Here are 10 crystals that contain yttrium with their band gaps. These values come from HSE03 calculations run in VASP. Before these calculations, the structures had been relaxed with a different method, PBEsol. The mean atomic mass is listed for reference. It is fixed by the composition, not computed.

| crystal | band gap (eV) | mean atomic mass (u) |
|---|---|---|
| YSc5N6 (P2/m) | 0.67 | 33 |
| YSc2In3N6 (C2/m) | 2.78 | 51 |
| YVO4 (I4_1/amd) | 4.18 | 34 |
| Y2Sc2InN5 (C2/m) | 1.55 | 45 |
| YSc3AlN5 (R3m) | 0.83 | 32 |
| Cs2YAgF6 (Fm-3m) | 4.99 | 58 |
| YSc2AlN4 (P2/m) | 1.09 | 33 |
| Cs2YAgCl6 (Fm-3m) | 5.18 | 68 |
| YSc4InN6 (P4mm) | 0.93 | 39 |
| YAlN2 (P4/mmm) | 1.34 | 36 |

Of all the entries, YSc5N6 has the smallest band gap (0.67 eV), while Cs2YAgCl6 has the largest (5.18 eV). There is a general tendency for the mean atomic mass to be higher when the band gap is larger, but it is a tendency, not a strict rule. YVO4 and Y2Sc2InN5 go against the trend. The band gap is larger for YVO4 (4.18 eV versus 1.55 eV), but the mean atomic mass of YVO4 (34 u) is lower than that of Y2Sc2InN5 (45 u).